The mean nearest-neighbour distance and surface energy of 10 films that contain aluminium fill the table below. None of these numbers is measured. MACE computes them all with MACE-MPA-0+D3(BJ).

\begin{tabular}{lrrrr}
\hline
crystal & crystal structure & film & mean nearest-neighbour distance (Å) & surface energy (J/m²) \\
\hline
AlGaInAs3(11-20) & P3m1 & 4.1 Å & 2.46 & 0.70 \\
AlSb(110) & zinc blende & 15.2 Å & 2.64 & 0.74 \\
AlAs(11-20) & wurtzite & 8.0 Å & 2.43 & 0.82 \\
Al4InSb4P(100) & I-4 & 14.4 Å & 2.55 & 0.94 \\
Al2GaAsP2(11-20) & P3m1 & 5.9 Å & 2.34 & 0.98 \\
Al5GaAs4P2(010) & Cm & 18.0 Å & 2.38 & 1.00 \\
ScAlN2(110) & P4/mmm & 8.6 Å & 2.07 & 1.54 \\
ScAlGaN3(11-20) & P3m1 & 8.1 Å & 1.91 & 1.82 \\
Al2SiGeO7(010) & Cm & 7.8 Å & 1.73 & 1.84 \\
YScAlN3(11-20) & P3m1 & 4.7 Å & 2.05 & 2.65 \\
\hline
\end{tabular}

Crystals with a larger mean nearest-neighbour distance mostly have a lower surface energy. With a mean nearest-neighbour distance of 2.64 Å, AlSb(110) outranks AlGaInAs3(11-20) at 2.46 Å. Its surface energy, however, comes out higher: 0.74 J/m² for AlSb(110) against 0.70 J/m² for AlGaInAs3(11-20). No crystal here has a mean nearest-neighbour distance above that of AlSb(110), 2.64 Å, and none falls below that of Al2SiGeO7(010), 1.73 Å.